The mean nearest-neighbour distance, density and formation energy of 7 crystals of two elements follow. They were calculated with VASP 6.6.1, using PBE.

\begin{tabular}{lrrr}
\hline
crystal & mean nearest-neighbour distance (Å) & density (g/cm³) & formation energy (eV/atom) \\
\hline
NaC8 (Fddd) & 1.58 & 2.0 & -0.10 \\
Si4Ge (Cm) & 2.38 & 2.9 & 0.01 \\
Si5Ge3 (R3m) & 2.39 & 3.5 & 0.02 \\
LaCl3 (P6\_3/m) & 2.96 & 3.7 & -2.45 \\
Ge3Sn (C2/m) & 2.54 & 5.2 & 0.04 \\
Nb5Si3 (P6\_3/mcm) & 2.61 & 7.0 & -0.60 \\
Zr2Ag (Cmcm) & 3.03 & 7.6 & 0.01 \\
\hline
\end{tabular}

The mean nearest-neighbour distance is largest for Zr2Ag, 3.03 Å, and smallest for NaC8, 1.58 Å. There is a positive tendency. Where the mean nearest-neighbour distance is larger, the density is mostly higher too. Not every pair fits. For LaCl3 the mean nearest-neighbour distance is 2.96 Å and the density is 3.7 g/cm³. For Ge3Sn they are 2.54 Å and 5.2 g/cm³. The density of LaCl3 is lower, although its mean nearest-neighbour distance is larger.